# Density, mean nearest-neighbour distance and formation energy of crystals of space group P6/mmm from calculation

The density, mean nearest-neighbour distance and formation energy shown in the table for 11 crystals of space group P6/mmm are not measured but computed, using PBE as implemented in ABINIT. The column for mean atomic mass stands apart from the rest, because it is determined by the formula rather than obtained from the calculations.

| crystal | mean atomic mass (u) | density (g/cm³) | mean nearest-neighbour distance (Å) | formation energy (eV/atom) |
|---|---|---|---|---|
| LuRu5 | 113.4 | 11.3 | 2.66 | 0.17 |
| LuAl5 | 51.6 | 4.6 | 2.78 | -0.13 |
| Al2Mo | 50.0 | 5.5 | 2.60 | -0.14 |
| LuNi5 | 78.1 | 9.7 | 2.48 | -0.32 |
| TaB2 | 67.5 | 12.2 | 2.01 | -0.65 |
| NbB2 | 38.2 | 6.8 | 2.01 | -0.73 |
| VB2 | 24.2 | 5.1 | 1.92 | -0.74 |
| HfNb3B8 | 45.3 | 8.0 | 2.02 | -0.80 |
| HfB2 | 66.7 | 11.1 | 2.05 | -1.02 |
| ZrB2 | 37.6 | 6.1 | 2.07 | -1.02 |
| WO3 | 58.0 | 6.3 | 1.91 | -2.12 |

The table suggests that the formation energy follows the mean nearest-neighbour distance in the same direction, so that a larger mean nearest-neighbour distance generally goes along with a higher formation energy. Compare ZrB2 with TaB2: ZrB2 has the larger mean nearest-neighbour distance, 2.07 Å against 2.01 Å, while its formation energy of -1.02 eV/atom is lower than the -0.65 eV/atom of TaB2. VB2 and WO3 have nearly the same mean nearest-neighbour distance, 1.92 Å and 1.91 Å, yet their formation energy differs clearly, at -0.74 eV/atom and -2.12 eV/atom respectively. Of all the crystals in the table, LuAl5 has the largest mean nearest-neighbour distance, at 2.78 Å, whereas WO3 has the smallest mean nearest-neighbour distance, at 1.91 Å. With PBE, volumes are usually slightly larger than measured, and this leads to densities that are slightly too low.